# Computed density, band gap and mean nearest-neighbour distance for crystals that contain hafnium

Here you'll find 10 crystals that contain hafnium. For each, the density, band gap and mean nearest-neighbour distance were calculated with r2SCAN+D3(BJ) in VASP.

<table>
<tr><th>crystal</th><th>structure</th><th>density (g/cm³)</th><th>band gap (eV)</th><th>mean nearest-neighbour distance (Å)</th></tr>
<tr><td>HfTiS4</td><td>C2/c</td><td>4.8</td><td>0.6</td><td>2.450</td></tr>
<tr><td>HfSnSe3S</td><td>P3m1</td><td>6.3</td><td>0.6</td><td>2.644</td></tr>
<tr><td>HfSn2Se4S2</td><td>Cm</td><td>5.8</td><td>0.6</td><td>2.619</td></tr>
<tr><td>Hf2TeSe3</td><td>Cm</td><td>7.5</td><td>0.2</td><td>2.694</td></tr>
<tr><td>Zr2Hf3Te5S5</td><td>P3m1</td><td>6.4</td><td>0.0</td><td>2.682</td></tr>
<tr><td>HfTe2</td><td>CdI2 type</td><td>7.8</td><td>0.0</td><td>2.878</td></tr>
<tr><td>Hf4Te5S3</td><td>Cm</td><td>7.1</td><td>0.0</td><td>2.670</td></tr>
<tr><td>Hf2WMoSe3S5</td><td>Pm</td><td>6.9</td><td>0.0</td><td>2.482</td></tr>
<tr><td>HfTiTe2Se2</td><td>P3m1</td><td>6.7</td><td>0.0</td><td>2.676</td></tr>
<tr><td>Hf3Te2Se2S2</td><td>C2/m</td><td>7.1</td><td>0.0</td><td>2.628</td></tr>
</table>

- There is a general tendency here: the mean nearest-neighbour distance is mostly larger where the density is higher.
- Hf3Te2Se2S2 and Zr2Hf3Te5S5 go against the trend. With 7.1 g/cm³ against 6.4 g/cm³, Hf3Te2Se2S2 has the higher density, yet its mean nearest-neighbour distance of 2.628 Å is smaller than the 2.682 Å of Zr2Hf3Te5S5.
- Hf2WMoSe3S5 and HfSnSe3S also go against the trend. Hf2WMoSe3S5 has the higher density (6.9 g/cm³ against 6.3 g/cm³), yet its mean nearest-neighbour distance is smaller (2.482 Å against 2.644 Å).
- The highest density in the table belongs to HfTe2, at 7.8 g/cm³, and the lowest density belongs to HfTiS4, at 4.8 g/cm³.